# Table of mean nearest-neighbour distance, band gap and density for crystals that contain barium

The following table gives mean nearest-neighbour distance, band gap and density for 9 crystals that contain barium, as calculated by GPAW at the PW91 level. Unlike the other columns, mean atomic mass does not come from the calculations but from the formula.

| crystal | structure | mean nearest-neighbour distance (Å) | band gap (eV) | mean atomic mass (u) | density (g/cm³) |
|---|---|---|---|---|---|
| BaHfN2 | R3m | 2.15 | 1.7 | 86.0 | 7.1 |
| Ba2InAgO4 | P4/mmm | 2.26 | 1.2 | 70.2 | 6.1 |
| BaZn2Ga2 | P4/nmm | 2.83 | 0.0 | 81.5 | 6.0 |
| BaTiO3 | P4mm | 2.09 | 1.8 | 46.6 | 5.8 |
| Ba2LiAgF6 | Fm-3m | 2.20 | 2.6 | 50.3 | 5.4 |
| BaAgF3 | cubic perovskite | 2.47 | 0.3 | 60.4 | 5.3 |
| BaLiF3 | cubic perovskite | 2.19 | 6.6 | 40.3 | 5.1 |
| BaSrF4 | P4/mmm | 2.59 | 6.5 | 50.2 | 4.5 |
| K3Ba | Fm-3m | 4.51 | 0.0 | 63.7 | 1.5 |

A higher mean atomic mass mostly goes with a smaller band gap. One exception: mean atomic mass is 86.0 u for BaHfN2 and 63.7 u for K3Ba, while band gap is 1.7 eV for BaHfN2 and 0.0 eV for K3Ba, so the band gap of BaHfN2 is larger despite its higher mean atomic mass.